Crystals that contain tin: mean nearest-neighbour distance, effective hole mass and minimum direct gap

The table lists the mean nearest-neighbour distance, effective hole mass and minimum direct gap of 9 crystals that contain tin, calculated with r2SCAN in the unnamed plane-wave code.

| crystal | structure | mean nearest-neighbour distance (Å) | hole mass (mₑ) | minimum direct gap (eV) |
|---|---|---|---|---|
| ZnSi2SnO7 | C2 | 1.70 | 1.79 | 4.094 |
| MgScGaSnN4 | Pm | 2.01 | 0.75 | 1.672 |
| Hf3SnO8 | Amm2 | 2.04 | 1.53 | 3.750 |
| ZnIn2SnO6 | R3 | 2.05 | 2.04 | 1.955 |
| ZnAg2SnS4 | Pmn2_1 | 2.40 | 0.44 | 0.816 |
| Si7Sn3 | R3m | 2.45 | 0.16 | 0.366 |
| SnPI | Cm | 2.70 | 0.64 | 0.625 |
| GeSn4Te5 | I4 | 2.97 | 0.12 | 0.660 |
| MgSn2Pb3Te6 | C2/m | 3.12 | 0.13 | 0.820 |

Of all entries, MgSn2Pb3Te6 has the largest mean nearest-neighbour distance, at 3.12 Å, and ZnSi2SnO7 the smallest, at 1.70 Å. Broadly, a larger effective hole mass goes with a smaller mean nearest-neighbour distance in this set. Compare ZnIn2SnO6 and MgScGaSnN4: ZnIn2SnO6 has the larger effective hole mass, 2.04 mₑ against 0.75 mₑ, yet its mean nearest-neighbour distance of 2.05 Å is larger than the 2.01 Å found for MgScGaSnN4.